This table holds calculated Fermi velocities for 6 crystals of three elements. The calculations used LDA+SOC and were run in GPAW. The crystal structures used here had been relaxed beforehand with PBE+D3(BJ). The mean atomic mass is fixed by the formula of each crystal, so it is not an output of the calculations.

\begin{tabular}{lrrr}
\hline
crystal & structure & mean atomic mass (u) & mean Fermi velocity (×10⁵ m/s) \\
\hline
ZnGeN2 & P-6m2 & 41.51 & 3.3 \\
CuSnO2 & P4mm & 53.56 & 3.3 \\
ReSeS & R3m & 99.08 & 3.4 \\
HfTeS & P3m1 & 112.72 & 3.9 \\
HfTeSe & P3m1 & 128.35 & 4.3 \\
ZnSiN2 & P-6m2 & 30.37 & 5.1 \\
\hline
\end{tabular}

In this table, the mean atomic mass and the Fermi velocity show no clear relation.